**Table of distance to the site's neighbours and change in volume per atom for point defects in crystals that contain manganese**

For each of 19 point defects in crystals that contain manganese, the table gives distance to the site's neighbours and change in volume per atom. The values come from calculations with CHGNet 0.3.0, carried out in the chgnet package.

\begin{tabular}{lrrrr}
\hline
crystal & crystal structure & defect & mean distance to neighbours (Å) & change in volume (\%) \\
\hline
CsMnI3 & P6\_3/mmc & K-doped, cell of 30 atoms & 4.20 & -1.10 \\
MnIn2FeO6 & P-6m2 & 16.7\% Cl & 2.85 & 19.59 \\
MnCrSb2 & P-3m1 & 25\% V & 2.74 & -0.29 \\
ScMnSi & P-62m & 11.1\% As & 2.71 & 0.44 \\
TaMnAlRu & F-43m & 12.5\% Cu & 2.67 & 0.31 \\
MnNi & CsCl type & 25\% Pt & 2.58 & 6.26 \\
MnNi3 & Cu3Au type & 8.33\% Al & 2.55 & 1.58 \\
Mn & fcc & 6.25\% Mo & 2.54 & 2.75 \\
MnCo2Ge & Heusler & 12.5\% Ni & 2.50 & 0.20 \\
MnFe3Ni12 & P4/mmm & 4.17\% Co & 2.50 & -0.13 \\
Mn2AlB2 & Cmmm & 20\% Pb & 2.49 & 5.16 \\
MnP4 & P-1 & 25\% Fe & 2.24 & -0.90 \\
ZrMnF6 & Fm-3m & In-doped, cell of 32 atoms & 2.10 & -1.86 \\
HfMnO3 & R3c & Ga-doped, cell of 40 atoms & 2.10 & -0.29 \\
Mn3O4 & I4\_1/amd & Cu-doped, cell of 28 atoms & 2.02 & -1.63 \\
Sr2TiMnO6 & Fm-3m & Ni-doped, cell of 40 atoms & 2.00 & 0.73 \\
VMnCuO4 & Cmcm & Hf-doped, cell of 28 atoms & 1.97 & 1.79 \\
Mn3AlC & Pm-3m & 12.5\% B & 1.93 & 0.60 \\
CsKMnH6 & F-43m & Cr-doped, cell of 36 atoms & 1.63 & 1.15 \\
\hline
\end{tabular}

Across the table, the distance to the site's neighbours ranges from 1.63 Å for Cr-doped CsKMnH6 to 4.20 Å for K-doped CsMnI3. No clear relation between distance to the site's neighbours and change in volume per atom is seen in this table.